## Density of states near the Fermi level and Fermi velocity for crystals of space group Cmmm

The density of states near the Fermi level and Fermi velocity of 9 crystals of space group Cmmm were calculated with r2SCAN+rVV10 in VASP and are listed below. Structures: relaxed with r2SCAN before these calculations. The mean atomic mass follows directly from the formula and was not calculated.

| crystal | DOS within 0.2 eV of the Fermi level (states/eV per atom) | mean Fermi velocity (×10⁵ m/s) | mean atomic mass (u) |
|---|---|---|---|
| NiIr | 1.6 | 3.23 | 125 |
| AgIr | 1.1 | 3.82 | 150 |
| CuIr | 1.0 | 3.94 | 128 |
| IrW | 0.7 | 4.18 | 188 |
| MnIr | 0.9 | 4.60 | 124 |
| ZrSi | 0.4 | 4.79 | 60 |
| HfSi | 0.4 | 5.43 | 103 |
| PtIr | 1.1 | 5.81 | 194 |
| TaSi | 0.4 | 8.82 | 105 |

The 3 crystals that contain silicon have a mean density of states near the Fermi level of 0.4 states/eV per atom, the others one of 1.1 states/eV per atom. In most cases, the crystal with the higher density of states near the Fermi level also has the higher mean atomic mass. NiIr and IrW go against this. NiIr has the higher density of states near the Fermi level (1.6 states/eV per atom against 0.7 states/eV per atom), yet its mean atomic mass is lower: 125 u against 188 u.